### Screening results: ionisation energy, band gap and electron affinity for films with (110) faces

We ran PBE0@PBE calculations in GPAW for 10 films with (110) faces. The table gives the resulting ionisation energy, band gap and electron affinity for each of them. Before these calculations, all structures had been relaxed with PBE.

| crystal | crystal structure | film | ionisation energy (eV) | band gap (eV) | electron affinity (eV) |
|---|---|---|---|---|---|
| InAlN2(110) | I-42d | 6.7 Å | 6.42 | 2.6 | 3.80 |
| CdTe(110) | zinc blende | 14.0 Å | 6.11 | 2.5 | 3.64 |
| SiSe2(110) | I-42d | 10.0 Å | 7.24 | 3.7 | 3.57 |
| BN(110) | zinc blende | 5.1 Å | 7.80 | 4.8 | 3.02 |
| Al3PN2(110) | Cmc2_1 | 15.1 Å | 6.63 | 4.0 | 2.65 |
| ZrSiO4(110) | I4_1/amd | 7.1 Å | 9.44 | 6.9 | 2.55 |
| AlN(110) | zinc blende | 15.6 Å | 7.01 | 4.7 | 2.29 |
| MgO(110) | rock salt | 10.5 Å | 6.39 | 4.3 | 2.04 |
| NaCl(110) | rock salt | 18.1 Å | 7.71 | 6.4 | 1.33 |
| C(110) | diamond | 8.8 Å, H-capped | 4.04 | 3.5 | 0.54 |

Sorting the table by band gap shows that the ionisation energy mostly increases along with it, in the sense that a larger band gap tends to go with a higher ionisation energy. Not every crystal fits, though. MgO(110) has a band gap of 4.3 eV against 3.7 eV for SiSe2(110), but its ionisation energy, at 6.39 eV, is lower than the 7.24 eV of SiSe2(110). Among these crystals, ZrSiO4(110) has the highest ionisation energy, at 9.44 eV, while C(110) has the lowest ionisation energy, at 4.04 eV.